# Table of density and mean nearest-neighbour distance for crystals of space group P2/m

The following table gives density and mean nearest-neighbour distance for 10 crystals of space group P2/m, as calculated by VASP at the r2SCAN+D3(BJ) level. Unlike the other columns, mean atomic mass does not come from the calculations but from the formula.

```
crystal    density (g/cm³)  mean atomic mass (u)  mean nearest-neighbour distance (Å)
HfSnSe2S2              5.9                  86.5                               2.5992
VPtTe4                 8.1                 126.1                               2.6994
TiSeS                  4.3                  53.0                               2.4606
Zr3TaTe8               6.9                 123.0                               2.8590
Zr3TaSe8               6.1                  90.5                               2.6433
ZrHfS4                 4.8                  66.3                               2.5394
Mo2Se3S                6.4                  76.8                               2.4623
Zr3TaS8                4.5                  59.3                               2.5141
TaSn3Se8               6.3                  97.4                               2.6494
ZrTiSe4                5.3                  75.8                               2.5904
```

Mean atomic mass and mean nearest-neighbour distance tend to rise together across the table. The tendency does not hold for Mo2Se3S compared with ZrHfS4. Although Mo2Se3S has the higher mean atomic mass (76.8 u, against 66.3 u for ZrHfS4), its mean nearest-neighbour distance of 2.4623 Å is smaller than the 2.5394 Å of ZrHfS4. For Zr3TaS8 2.5141 Å, Zr3TaSe8 2.6433 Å, Zr3TaTe8 2.8590 Å, where only one element changes down its group, each step raises mean nearest-neighbour distance.